Calculated here with LDA in SIESTA: density and lattice parameter a of 8 crystals of space group I-4m2 that contain tellurium, one row per crystal. For reference, the mean atomic mass is read off the formula rather than calculated.

| crystal | density (g/cm³) | mean atomic mass (u) | a (Å) |
|---|---|---|---|
| SnBiSbTe4 | 6.8 | 137 | 6.1784 |
| Mg3Te2Se | 3.7 | 68 | 4.4380 |
| Cd3Hg2Te5 | 6.8 | 138 | 4.5667 |
| PbBiSbTe4 | 7.2 | 150 | 6.2182 |
| GeBiSbTe4 | 6.8 | 131 | 6.0817 |
| Cd3Te2Se | 6.0 | 112 | 4.4698 |
| ScInGeTe4 | 6.1 | 106 | 5.8262 |
| Zn2CdTe3 | 6.1 | 104 | 4.3165 |

There is a general tendency for a higher mean atomic mass to come with a higher density. Compared with Zn2CdTe3, Cd3Te2Se has a higher mean atomic mass, 112 u against 104 u, and nevertheless a lower density, 6.0 g/cm³ against 6.1 g/cm³. For reference: density equals mean atomic mass over volume per atom, and with u and Å³ a factor of 1.6605 converts the result to g/cm³.